This table collects PET-OMat-S results for the surface energy and mean nearest-neighbour distance of 12 films that contain nickel. I performed the calculations with UPET 0.3.1.

```
crystal        crystal structure    film  surface energy (J/m²)  mean nearest-neighbour distance (Å)
LiNiO2(100)                 C2/m   9.6 Å                   1.20                                1.917
Fe3Ni2(100)                 C2/m  17.4 Å                   2.18                                2.398
Ni2Pt(001)                  P2/m   6.3 Å                   1.55                                2.529
Ni4Mo(110)                  I4/m  12.2 Å                   2.57                                2.500
AlNi(110)              CsCl type  18.2 Å                   1.57                                2.478
Ta2Ni3(100)               P4/nmm   9.4 Å                   2.81                                2.525
MgNiO2(11-20)               R-3m   4.5 Å                   2.20                                2.063
MnFeNi2(110)              P4/mmm   5.6 Å                   2.16                                2.476
VNi3(100)                 I4/mmm   8.7 Å                   2.70                                2.453
FeCoNi(11-20)               P3m1   3.7 Å                   2.36                                2.351
FeNiB2(010)               Pmn2_1  15.3 Å                   2.10                                1.944
Ni2Pd(11-20)               P-3m1   6.6 Å                   1.85                                2.441
```

No consistent trend links the surface energy to the mean nearest-neighbour distance among these crystals. For MgNiO2(11-20) and MnFeNi2(110), the mean nearest-neighbour distances (2.063 Å and 2.476 Å) differ clearly, although the surface energies (2.20 J/m² and 2.16 J/m²) are nearly the same.